**Worked example with crystals of space group R3m and their band gap and effective electron mass**

In this example we computed the band gap and effective electron mass of 7 crystals of space group R3m. Every calculation used r2SCAN and was run in GPAW. We did not relax the structures in this step. They had already been relaxed with PBE+D3(BJ).

```
crystal    band gap (eV)  electron mass (mₑ)
BiSbTeSe2          0.560                 0.1
InSbTeSe2          0.484                 0.2
InTe               0.540                 0.2
Mg2PCl             0.710                 0.3
Al2TeSe            1.141                 0.4
WSeS               0.937                 0.5
MoSeS              0.763                 0.6
```

- The band gap and the effective electron mass tended to move together. Crystals whose band gap was larger mostly had an effective electron mass that was larger.
- The trend breaks for Al2TeSe and MoSeS. Although the band gap of Al2TeSe is larger (1.141 eV, compared with 0.763 eV for MoSeS), the effective electron mass of Al2TeSe is smaller (0.4 mₑ, compared with 0.6 mₑ).
- Of all the crystals, Al2TeSe had the largest band gap (1.141 eV), while InSbTeSe2 had the smallest (0.484 eV).